## Computed density and mean nearest-neighbour distance for crystals that contain oxygen

In SevenNet, with SevenNet-l3i5, the density and mean nearest-neighbour distance were calculated for 10 crystals that contain oxygen, and the table reports the results. The mean atomic mass is not a calculated result but follows from the formula.

```
crystal              density (g/cm³)  mean nearest-neighbour distance (Å)  mean atomic mass (u)
RbAlSiO4 (P6_3)                  3.1                               1.8608                  29.2
MgZr2O5 (Cmcm)                   4.3                               2.0528                  35.8
CuO (P6_3mc)                     5.6                               1.9562                  39.8
MgZn4SnO6 (Cm)                   5.2                               2.0121                  41.7
La2MnSiO6 (P-1)                  6.3                               1.9761                  45.7
Sr3CdFe2O6 (C2/m)                5.4                               2.1912                  48.6
Ti2RuBiO6 (R3)                   7.1                               2.0286                  50.2
BaSrRu2O6 (Amm2)                 6.6                               2.1396                  52.3
BaLiBiTeO6 (F-43m)               7.3                               2.1398                  57.7
Hf3SnPb2O9 (P4/mmm)              9.4                               2.2447                  80.8
```

- At 2.2447 Å, the mean nearest-neighbour distance of Hf3SnPb2O9 is the largest in the set. That of RbAlSiO4, 1.8608 Å, is the smallest.
- Crystals with a larger mean nearest-neighbour distance mostly have a higher mean atomic mass as well.
- An exception is MgZr2O5 against La2MnSiO6: MgZr2O5 has the larger mean nearest-neighbour distance of the two (2.0528 Å against 1.9761 Å), yet its mean atomic mass of 35.8 u is lower than that of La2MnSiO6 (45.7 u).

It remains open from calculations of this kind whether all these crystals can be made, since some exist only on paper.